The following table gives calculated values for the mean nearest-neighbour distance, minimum direct gap, density and formation energy of 10 crystals of three elements. The calculations were carried out in SIESTA with PBEsol+D3(BJ).

| crystal | structure | mean nearest-neighbour distance (Å) | minimum direct gap (eV) | density (g/cm³) | formation energy (eV/atom) |
|---|---|---|---|---|---|
| CsPbF3 | cubic perovskite | 2.5887 | 2.561 | 6.03 | −2.66 |
| Cd2TeSe | Pmn2_1 | 2.6646 | 0.500 | 5.86 | −0.34 |
| Sr2In2O5 | Ima2 | 2.1626 | 1.057 | 5.83 | −2.34 |
| GaIn3P4 | P-43m | 2.4368 | 0.983 | 4.70 | −0.18 |
| Ga5As2P3 | I-4m2 | 2.3808 | 1.295 | 4.69 | −0.32 |
| Zn3SeS2 | Imm2 | 2.3346 | 1.983 | 4.66 | −0.68 |
| RbLaF4 | R-3m | 2.4206 | 6.523 | 4.56 | −3.88 |
| MgZnO2 | P3m1 | 1.9645 | 1.882 | 4.33 | −2.16 |
| NaCdF3 | cubic perovskite | 2.3498 | 4.453 | 3.91 | −2.32 |
| MgSiO3 | R-3c | 1.6915 | 3.643 | 3.27 | −2.73 |

The mean nearest-neighbour distance ranges from 1.6915 Å for MgSiO3 to 2.6646 Å for Cd2TeSe. The table suggests a connection between density and mean nearest-neighbour distance. Crystals with a higher density usually show a larger mean nearest-neighbour distance as well. Not every crystal fits this picture. For Sr2In2O5 the density is 5.83 g/cm³, which is higher than the 4.56 g/cm³ of RbLaF4, but for RbLaF4 the mean nearest-neighbour distance is 2.4206 Å, and that of Sr2In2O5, 2.1626 Å, is smaller.